Elastic constant C12, Young's modulus and maximum zone-centre phonon frequency without LO shift computed for crystals that contain antimony

For 17 crystals that contain antimony, the table reports elastic constant C12, Young's modulus and maximum zone-centre phonon frequency without LO shift as obtained from calculations with PBEsol. These calculations were carried out in VASP 6.6.1.

<table>
<tr><th>crystal</th><th>structure</th><th>C12 (GPa)</th><th>Young's modulus (GPa)</th><th>max. phonon at Γ, no LO shift (cm⁻¹)</th></tr>
<tr><td>CoSb</td><td>NiAs type</td><td>120.39</td><td>195.94</td><td>279</td></tr>
<tr><td>NaSbO3</td><td>P4/mbm</td><td>110.35</td><td>250.92</td><td>791</td></tr>
<tr><td>GaAlSb2</td><td>R-3m</td><td>41.03</td><td>49.31</td><td>212</td></tr>
<tr><td>In3BSb4</td><td>P-43m</td><td>40.69</td><td>62.00</td><td>450</td></tr>
<tr><td>Al4GaSb2As3</td><td>R3m</td><td>39.87</td><td>84.14</td><td>361</td></tr>
<tr><td>Ga4In2Sb3As3</td><td>P3m1</td><td>35.96</td><td>75.33</td><td>249</td></tr>
<tr><td>LiSbS2</td><td>P-3m1</td><td>34.86</td><td>64.73</td><td>324</td></tr>
<tr><td>AlGa2InSb4</td><td>R3m</td><td>31.50</td><td>67.25</td><td>316</td></tr>
<tr><td>YbMg2Sb2</td><td>P-3m1</td><td>30.13</td><td>72.66</td><td>243</td></tr>
<tr><td>NaSbS2</td><td>R-3m</td><td>28.46</td><td>69.67</td><td>255</td></tr>
<tr><td>Al2SbAs</td><td>P-4m2</td><td>26.17</td><td>84.53</td><td>355</td></tr>
<tr><td>Ga3InSb4</td><td>P-4m2</td><td>23.38</td><td>65.83</td><td>215</td></tr>
<tr><td>In4Sb3P</td><td>P-4m2</td><td>22.80</td><td>58.23</td><td>271</td></tr>
<tr><td>Al3GaSb4</td><td>P-4m2</td><td>22.51</td><td>74.58</td><td>335</td></tr>
<tr><td>LiSbTe2</td><td>R-3m</td><td>19.85</td><td>54.34</td><td>216</td></tr>
<tr><td>KNa2Sb</td><td>Heusler</td><td>14.21</td><td>33.85</td><td>146</td></tr>
<tr><td>K3SbTe4</td><td>I-43m</td><td>7.43</td><td>10.99</td><td>183</td></tr>
</table>

- At 791 cm⁻¹, the maximum zone-centre phonon frequency without LO shift of NaSbO3 is the highest in the set. At 146 cm⁻¹, that of KNa2Sb is the lowest.
- Crystals with a higher Young's modulus tend to have a higher maximum zone-centre phonon frequency without LO shift.
- The trend does not hold for Ga4In2Sb3As3 relative to In3BSb4. The Young's modulus is higher for Ga4In2Sb3As3 (75.33 GPa) than for In3BSb4 (62.00 GPa). The maximum zone-centre phonon frequency without LO shift of Ga4In2Sb3As3 (249 cm⁻¹) is nonetheless lower than that of In3BSb4 (450 cm⁻¹).

These calculations leave open whether each crystal can be prepared. A number of them exist only on paper.